**Calculated values of substitution energy, change in volume per atom and distance to the site's neighbours for point defects in crystals that contain carbon**

I computed the substitution energy, change in volume per atom and distance to the site's neighbours of 10 point defects in crystals that contain carbon at the SevenNet-l3i5 level with SevenNet, and the table below summarizes the values.

```
crystal    crystal structure                      defect  substitution energy (eV)  change in volume (%)  mean distance to neighbours (Å)
TiTa3C4                Pm-3m  Cl-doped, cell of 32 atoms                     2.313                   1.8                            2.400
Hf3Nb2C5                R-3m   B-doped, cell of 30 atoms                     0.525                   0.4                            2.324
SrZrB4C4                P4/m   Y-doped, cell of 40 atoms                    -1.456                  -1.6                            2.644
Cr4AlGaC2              P-6m2  Cd-doped, cell of 32 atoms                     1.058                   1.4                            2.811
TiC                rock salt   W-doped, cell of 32 atoms                     1.163                   0.1                            2.177
Ti2Nb2CN3             I4/mmm   B-doped, cell of 32 atoms                     2.019                   1.0                            2.212
HfTi3C2N2             P4/mmm  Sn-doped, cell of 32 atoms                     5.267                   2.1                            2.270
Zr4C3N                  R-3m   O-doped, cell of 32 atoms                    -1.790                   0.0                            2.406
Mo2C                   P-31m   N-doped, cell of 27 atoms                    -0.601                  -0.1                            2.108
ZrHf2CN                  R3m   B-doped, cell of 35 atoms                     2.075                   1.2                            2.349
```

Sn-doped HfTi3C2N2 has the highest substitution energy in the table, at 5.267 eV, while the lowest substitution energy, -1.790 eV, belongs to O-doped Zr4C3N. There is a general tendency for the change in volume per atom to be larger when the substitution energy is higher. This does not hold for B-doped Ti2Nb2CN3 and Cd-doped Cr4AlGaC2. Although the substitution energy of B-doped Ti2Nb2CN3 is higher (2.019 eV compared with 1.058 eV), its change in volume per atom of 1.0 % is smaller than the 1.4 % of Cd-doped Cr4AlGaC2. The 4 crystals that contain titanium have a mean substitution energy of 2.691 eV, compared with -0.031 eV for the others. I treat all defects as neutral, and the reference for exchanged atoms is the pure elements.